We have now calculated the outward shift of the neighbours and defect formation energy for 12 palladium vacancies in crystals that contain platinum, using PBEsol in the unnamed plane-wave code, and the results are collected in the table.

| crystal | crystal structure | defect | mean outward shift of neighbours (Å) | defect formation energy (eV) |
|---|---|---|---|---|
| PdPt | P4/mmm | Pd vacancy, cell of 31 atoms | −0.06 | 1.140 |
| PdPt2 | I4/mmm | Pd vacancy, cell of 26 atoms | −0.05 | 1.330 |
| PdPtGe2 | Pmn2_1 | Pd vacancy, cell of 31 atoms | −0.08 | 1.426 |
| Pd4Pt | R-3m | Pd vacancy (next to 12 Pd), cell of 34 atoms | −0.04 | 1.443 |
| FeNi4Pd2Pt | P4mm | Pd vacancy, cell of 31 atoms | −0.06 | 1.467 |
| Pd5PtSi3 | Amm2 | Pd vacancy (site 1 of 3), cell of 35 atoms | −0.07 | 1.643 |
| PdPtSiGe | Pmc2_1 | Pd vacancy, cell of 31 atoms | −0.09 | 1.685 |
| Ni3Pd2PtSi3 | Amm2 | Pd vacancy, cell of 35 atoms | −0.02 | 1.809 |
| Ni2Pd3PtSi3 | Amm2 | Pd vacancy (site 2 of 2), cell of 35 atoms | −0.02 | 1.811 |
| PdPt3Si4 | Pm | Pd vacancy, cell of 31 atoms | −0.10 | 1.817 |
| Pd2PtIrSi4 | Pm | Pd vacancy (next to 2 Pd, 2 Pt and 6 Si), cell of 31 atoms | −0.07 | 2.190 |
| PdPtW | Imm2 | Pd vacancy, −1.2% biaxial strain in the (001) plane, cell of 26 atoms | −0.03 | 2.326 |

Across these crystals, the outward shift of the neighbours does not follow the defect formation energy in any obvious direction. Splitting the table, we find a mean outward shift of the neighbours of −0.03 Å for the 3 crystals that contain nickel and −0.07 Å for the others.

For these defects, which are neutral, the energies assume atoms are exchanged with the pure elements.